Computed data for crystals of two elements: minimum direct gaps

We calculated the minimum direct gaps of 18 crystals of two elements with PBE+D4 in CP2K 2026.2. The table collects the results. The structures had been relaxed with PBE before these calculations. The mean atomic mass follows from the formula and is not a calculated result.

| crystal | mean atomic mass (u) | minimum direct gap (eV) |
|---|---|---|
| In2S3 (Ia-3) | 65.16 | 0.6 |
| ZnO (zinc blende) | 40.69 | 0.6 |
| In2O3 (Ia-3) | 55.53 | 0.9 |
| BaS2 (C2/c) | 67.15 | 1.6 |
| NaS (P-62m) | 27.52 | 1.6 |
| AlAs (wurtzite) | 50.95 | 1.7 |
| AlAs (zinc blende) | 50.95 | 1.8 |
| Ga2O3 (C2/m) | 37.49 | 2.0 |
| BaO (rock salt) | 76.66 | 2.1 |
| Si3N4 (Fd-3m) | 20.04 | 3.3 |
| NaC (I4_1/acd) | 17.50 | 3.6 |
| AlN (wurtzite) | 20.49 | 4.1 |
| Si3N4 (I-43d) | 20.04 | 4.2 |
| Si3N4 (P6_3/m) | 20.04 | 4.4 |
| MgO (rock salt) | 20.15 | 4.4 |
| Si3N4 (P31c) | 20.04 | 4.8 |
| Al2O3 (R-3c) | 20.39 | 5.8 |
| SiO2 (P6_3/mmc) | 20.03 | 6.1 |

Crystals that contain silicon (5 in the table) average 4.6 eV in minimum direct gap, the others 2.4 eV. In general, the mean atomic mass is lower for crystals whose minimum direct gap is larger. One exception is BaO, whose minimum direct gap (2.1 eV) is larger than that of ZnO (0.6 eV) while its mean atomic mass (76.66 u) is higher than that of ZnO (40.69 u). Al2O3 and NaC also run counter to the trend, with minimum direct gap values of 5.8 eV and 3.6 eV but mean atomic mass values of 20.39 u and 17.50 u, respectively, i.e., a larger minimum direct gap but a higher mean atomic mass for Al2O3.